### Maximum gap near the Fermi level, maximum shift of a host atom and outward shift of the neighbours of strontium vacancies from calculation

All values of maximum gap near the Fermi level, maximum shift of a host atom and outward shift of the neighbours in the table refer to 14 strontium vacancies and were computed with the unnamed plane-wave code at the PBEsol level.

```
crystal,crystal structure,defect,max. gap near the Fermi level (eV),max. shift of a host atom (Å),mean outward shift of neighbours (Å)
Sr2MgB2S6,C2/m,"Sr vacancy, cell of 32 atoms",1.80,1.1,0.14
SrHfO3,Pnma,"Sr vacancy, cell of 39 atoms",4.13,0.3,0.20
Sr3GeO5,P-43m,"Sr vacancy, cell of 35 atoms",2.95,0.3,0.25
Sr2ZrTiO6,I4/m,"Sr vacancy, cell of 39 atoms",2.77,0.2,0.12
Sr2HfTiO6,I4/m,"Sr vacancy, cell of 39 atoms",2.86,0.2,0.11
Sr2TiO4,Immm,"Sr vacancy, −0.75% biaxial strain in the (100) plane, cell of 34 atoms",2.12,0.2,0.13
Sr4SnO6,R-3c,"Sr vacancy (6-fold site), cell of 43 atoms",3.08,0.2,0.10
SrCaF4,P4/mmm,"Sr vacancy, cell of 47 atoms",6.89,0.1,0.12
BaSrZrTiO6,F-43m,"Sr vacancy, cell of 39 atoms",2.60,0.1,0.13
SrAu2O4,I4_1/a,"Sr vacancy, cell of 27 atoms",1.43,0.1,0.10
SrCaTi2O6,I-42m,"Sr vacancy, cell of 39 atoms",2.23,0.1,0.06
BaSrTi2O6,R3m,"Sr vacancy, cell of 39 atoms",2.17,0.1,0.09
SrTiO3,P4/mmm,"Sr vacancy, +1.5% biaxial strain in the (001) plane, cell of 29 atoms",1.91,0.1,0.07
SrTa2O6,P4/mmm,"Sr vacancy, cell of 35 atoms",2.43,0.1,0.07
```

The largest outward shift of the neighbours in the table is found for the Sr vacancy in Sr3GeO5, at 0.25 Å, and the smallest for the Sr vacancy in SrCaTi2O6, at 0.06 Å. Across the table, the maximum shift of a host atom generally follows the outward shift of the neighbours: where the outward shift of the neighbours is larger, the maximum shift of a host atom is usually larger too. Not all pairs follow the trend. For the Sr vacancy in BaSrZrTiO6, the outward shift of the neighbours is larger than for the Sr vacancy in Sr4SnO6 (0.13 Å against 0.10 Å), while the maximum shift of a host atom of the Sr vacancy in BaSrZrTiO6 (0.1 Å) is smaller than that of the Sr vacancy in Sr4SnO6 (0.2 Å).